# Table: density and lattice parameter a of crystals of space group P2_13 that contain silicon

We look at 9 crystals of space group P2_13 that contain silicon. Their density and lattice parameter a were calculated with PET-MAD-S 1.6. The code was UPET 0.3.1. Note on the mass column: it is taken from the formula, not from the calculations.

| crystal | density (g/cm³) | a (Å) | mean atomic mass (u) |
|---|---|---|---|
| IrSi | 13.72 | 4.7428 | 110.2 |
| PtSi | 12.40 | 4.9264 | 111.6 |
| RuSi | 8.17 | 4.7168 | 64.6 |
| BaPtSi | 8.01 | 6.6865 | 120.2 |
| PdSi | 7.89 | 4.8375 | 67.3 |
| SrPtSi | 7.46 | 6.5152 | 103.6 |
| MoSi | 7.27 | 4.8396 | 62.0 |
| FeSi | 6.51 | 4.4086 | 42.0 |
| NiSi | 6.45 | 4.4706 | 43.4 |

Crystals with a higher mean atomic mass mostly have a larger lattice parameter a as well. IrSi and MoSi are one exception. The mean atomic mass of IrSi is higher (110.2 u against 62.0 u). But its lattice parameter a is smaller (4.7428 Å against 4.8396 Å). Going down a group gives this series: NiSi 4.4706 Å, PdSi 4.8375 Å, PtSi 4.9264 Å. Each step increases the lattice parameter a.